Below are energy above the bulk and mean nearest-neighbour distance for 13 sheets that contain selenium. They come from calculations with SevenNet-0+D3(BJ), carried out in SevenNet 0.13.0.

\begin{tabular}{lrrr}
\hline
crystal & form & energy above the bulk (J/m²) & mean nearest-neighbour distance (Å) \\
\hline
GaIn3Se4 & single layer & 0.29 & 2.5904 \\
GeSn2Se6 & single layer & 0.29 & 2.6088 \\
GaInSeS & single layer & 0.31 & 2.5069 \\
SnSe2 & 2 layers & 0.34 & 2.7306 \\
Bi2Sb2Te5Se & single layer & 0.40 & 3.0227 \\
ScSb3Te5Se & single layer & 0.40 & 2.8588 \\
BiSbSe3 & 2 layers & 0.41 & 2.8626 \\
HgSnSe2 & 3 layers & 0.41 & 2.7009 \\
Bi3SbTe4Se2 & single layer & 0.47 & 2.9755 \\
Sb4Te3Se3 & single layer & 0.49 & 2.8562 \\
Sb4Se3S3 & 2 layers & 0.52 & 2.6191 \\
MoSe2 & single layer & 0.53 & 2.5343 \\
WMoSe4 & 2 layers & 0.56 & 2.5328 \\
\hline
\end{tabular}

The largest mean nearest-neighbour distance in the table belongs to Bi2Sb2Te5Se (3.0227 Å), the smallest to GaInSeS (2.5069 Å). Across these crystals, the energy above the bulk does not follow the mean nearest-neighbour distance in any obvious way. GeSn2Se6 and Sb4Se3S3 are almost equal in mean nearest-neighbour distance, at 2.6088 Å and 2.6191 Å, but clearly apart in energy above the bulk, at 0.29 J/m² and 0.52 J/m².